Crystals of three elements compared by density, mean nearest-neighbour distance and density of states near the Fermi level

Using the unnamed code with PBE+U, density, mean nearest-neighbour distance and density of states near the Fermi level were calculated for 12 crystals of three elements. The table gives the results. The column for mean atomic mass is taken from the formula of each crystal.

| crystal | density (g/cm³) | mean atomic mass (u) | mean nearest-neighbour distance (Å) | DOS within 0.2 eV of the Fermi level (states/eV per atom) |
|---|---|---|---|---|
| MnInO3 (P6_3/mmc) | 5.901 | 43.6 | 2.018 | 0.07 |
| YTiO3 (cubic perovskite) | 5.184 | 37.0 | 2.110 | 0.43 |
| NbWO4 (Cmmm) | 8.113 | 56.8 | 2.007 | 0.50 |
| TaNbO4 (Cmmm) | 7.791 | 56.3 | 2.032 | 0.51 |
| Cu2TeSe (P-6m2) | 7.124 | 83.4 | 2.642 | 0.55 |
| NbMoO4 (Cmmm) | 6.029 | 42.1 | 1.993 | 0.56 |
| Cu2SeS (P-6m2) | 6.004 | 59.5 | 2.548 | 0.64 |
| CaLaMg4 (F-43m) | 2.702 | 46.0 | 3.274 | 0.67 |
| Cu2SeO (P-6m2) | 6.862 | 55.5 | 2.306 | 0.69 |
| CaYMg4 (F-43m) | 2.319 | 37.7 | 3.223 | 0.71 |
| CaMg4Sc (F-43m) | 1.962 | 30.4 | 3.170 | 0.84 |
| DyNiSb (half-Heusler) | 8.782 | 114.3 | 2.762 | 2.51 |

Between MnInO3 (0.07 states/eV per atom) and DyNiSb (2.51 states/eV per atom) lies the whole spread of density of states near the Fermi level in this table. The mean nearest-neighbour distance mostly follows the density of states near the Fermi level: the higher the one, the larger the other, with some exceptions. Not every pair fits. NbMoO4 has 0.56 states/eV per atom for the density of states near the Fermi level and YTiO3 has 0.43 states/eV per atom, but the mean nearest-neighbour distance of NbMoO4 (1.993 Å) is smaller than that of YTiO3 (2.110 Å). Splitting the table, the 6 crystals that contain oxygen give a mean density of states near the Fermi level of 0.46 states/eV per atom, and the remaining ones 0.99 states/eV per atom.